The table lists 9 crystals that contain cadmium together with their density and maximum zone-centre phonon frequency without LO shift, as calculated with PBEsol in VASP 6.6.1.

```
crystal    structure  density (g/cm³)  max. phonon at Γ, no LO shift (cm⁻¹)
CdPbO3          R-3c            8.526                                   537
CdSe       NiAs type            6.996                                   157
ZnIn4CdO8      F-43m            6.793                                   615
MgCd           Fd-3m            5.452                                   223
MgZn2CdO4        R3m            5.359                                   596
SrCd       CsCl type            5.255                                   106
Ga2CdS4       spinel            4.535                                   391
MgZnCd2S4       P3m1            4.032                                   371
Mg4CdO5        I-4m2            3.783                                   638
```

At the top end of the density column is CdPbO3 (8.526 g/cm³), and at the bottom end is Mg4CdO5 (3.783 g/cm³). Put side by side, the density and maximum zone-centre phonon frequency without LO shift values show no clear pattern.